## Crystals of space group Cmcm: calculated volume per atom, formation energy, band gap on the k-point mesh and maximum atomic spin moment

For 16 crystals of space group Cmcm I computed the volume per atom, formation energy, band gap on the k-point mesh and maximum atomic spin moment with PBE+U. The calculations were carried out in VASP, and the table summarizes the results. Gaps under 0.1 eV are given as zero.

| crystal | volume per atom (Å³) | formation energy (eV/atom) | gap on the k-point mesh (eV) | max. spin moment of an atom (μB) |
|---|---|---|---|---|
| GdHf2SiC | 19.58 | -0.38 | 0.0 | 6.9 |
| GdAl8Cd2Ir2 | 17.21 | -0.45 | 0.0 | 6.9 |
| EuCo3Ni2P3 | 13.26 | -0.73 | 0.0 | 6.7 |
| Eu2GdVC7 | 14.07 | 0.17 | 0.0 | 6.9 |
| EuNi5P3 | 13.52 | -0.74 | 0.0 | 6.7 |
| K3VF8 | 20.07 | -2.93 | 0.3 | 0.0 |
| CsLiCrO3 | 16.98 | -2.03 | 1.1 | 2.0 |
| ZrCo2O5 | 12.37 | -2.14 | 1.2 | 3.1 |
| Tl2CoF5 | 19.83 | -2.17 | 1.7 | 3.2 |
| Na2Li2VO4 | 12.76 | -2.13 | 1.8 | 1.0 |
| CsRbCrF6 | 18.46 | -2.98 | 1.9 | 2.0 |
| NaVSiO4 | 11.13 | -2.74 | 2.2 | 1.9 |
| SrVGe2O7 | 14.38 | -2.46 | 2.3 | 1.1 |
| CsHfCoF7 | 15.49 | -3.43 | 3.2 | 2.8 |
| KHfCoF7 | 14.47 | -3.44 | 3.3 | 2.8 |
| KZrMnF7 | 15.48 | -3.62 | 4.6 | 4.7 |

I find a mean band gap on the k-point mesh of 0.0 eV for the 3 crystals that contain gadolinium, and of 1.8 eV for the rest. Crystals with a higher formation energy tend to have a smaller band gap on the k-point mesh, although the trend is not strict. This does not hold for Na2Li2VO4 and K3VF8. Although Na2Li2VO4 has the higher formation energy (-2.13 eV/atom against -2.93 eV/atom), its band gap on the k-point mesh (1.8 eV) is larger than that of K3VF8 (0.3 eV).